We calculated Fermi velocities for 17 crystals that contain nickel with PBEsol in Quantum ESPRESSO 7.5, and the results are collected in the table below. The mean atomic mass in the table is not a calculated result. It follows directly from the formula.

```
crystal	structure	mean atomic mass (u)	mean Fermi velocity (×10⁵ m/s)
TiCoNiRu	F-43m	67	1.6
FeNi2Rh	F-43m	69	1.8
Ni2OsSi	Heusler	84	2.1
NiCuRuMo	F-43m	80	2.2
Fe3Ni	Fm-3m	57	2.3
InNi3	Pmmm	73	2.3
Ni2ReSi	Heusler	83	2.6
NiCu2Pt	Pmm2	95	2.7
NiHgO2	R-3m	73	3.1
CoNiPt	P3m1	104	3.4
NiWMo	P3m1	113	3.5
ZrAlNi2	Heusler	59	3.5
NiPtRu2	P4mm	114	3.8
Ni2TeSe	P-6m2	81	4.4
AlNiCu2	R3m	53	5.4
ZnNiAg2	P4/mmm	85	6.4
NiCu2Sn	F-43m	76	8.7
```

We could not find any clear link between mean atomic mass and Fermi velocity in these results. Of all the crystals listed, NiCu2Sn has the highest Fermi velocity (8.7 ×10⁵ m/s) and TiCoNiRu the lowest (1.6 ×10⁵ m/s).